**Notes on crystals of space group Amm2: shear modulus, Debye temperature and volume per atom**

Here are 8 crystals of space group Amm2. For each one we give the shear modulus, Debye temperature and volume per atom, calculated with PBEsol in VASP 6.6.1.

| crystal | shear modulus (GPa) | elastic Debye temperature (K) | volume per atom (Å³) |
|---|---|---|---|
| In2IBr | 9.7 | 138 | 32.6 |
| ZnCd3Se3S | 18.0 | 207 | 25.8 |
| Ca2ZnAg | 16.0 | 223 | 25.7 |
| Zn4Te3Se | 24.7 | 233 | 26.5 |
| Al2In2As3P | 33.5 | 310 | 24.7 |
| Al4Sb3P | 31.6 | 315 | 26.9 |
| CaZn3O4 | 24.5 | 327 | 13.6 |
| WMoO6 | 64.0 | 468 | 14.0 |

- The highest Debye temperature belongs to WMoO6 (468 K). The lowest Debye temperature belongs to In2IBr (138 K).
- Compare the shear modulus with the Debye temperature. On the whole, a higher shear modulus comes with a higher Debye temperature.
- Compare Al2In2As3P with CaZn3O4. The shear modulus is 33.5 GPa for Al2In2As3P and 24.5 GPa for CaZn3O4. By the tendency, you would expect the opposite of what we find: the Debye temperature of Al2In2As3P is lower, 310 K against 327 K.